# Table of elastic constant C12, Debye temperature and elastic constant C44 for crystals of two elements

For 6 crystals of two elements, the table gives the elastic constant C12, Debye temperature and elastic constant C44 as calculated with AM05 in VASP. Mean atomic masses are taken from the formulas, not from the calculations.

```
crystal     structure  mean atomic mass (u)  C12 (GPa)  elastic Debye temperature (K)  C44 (GPa)
TiP         rock salt                  39.4         40                         603.74       57.5
BAs       zinc blende                  42.9         71                         679.27      149.6
TiAs        rock salt                  61.4         36                         432.23       40.4
Rb2O     antifluorite                  62.3          7                         167.22        3.5
GaAs      zinc blende                  72.3         47                         334.24       55.1
Mg2Pb    antifluorite                  85.3         25                         215.51       22.0
```

- As a tendency, a higher elastic constant C12 is found together with a higher elastic constant C44.
- TiP runs against this tendency: its elastic constant C44 is higher than that of GaAs (57.5 GPa vs. 55.1 GPa), but its elastic constant C12 is lower (40 GPa vs. 47 GPa).
- The elastic constant C12 is highest for BAs (71 GPa) and lowest for Rb2O (7 GPa).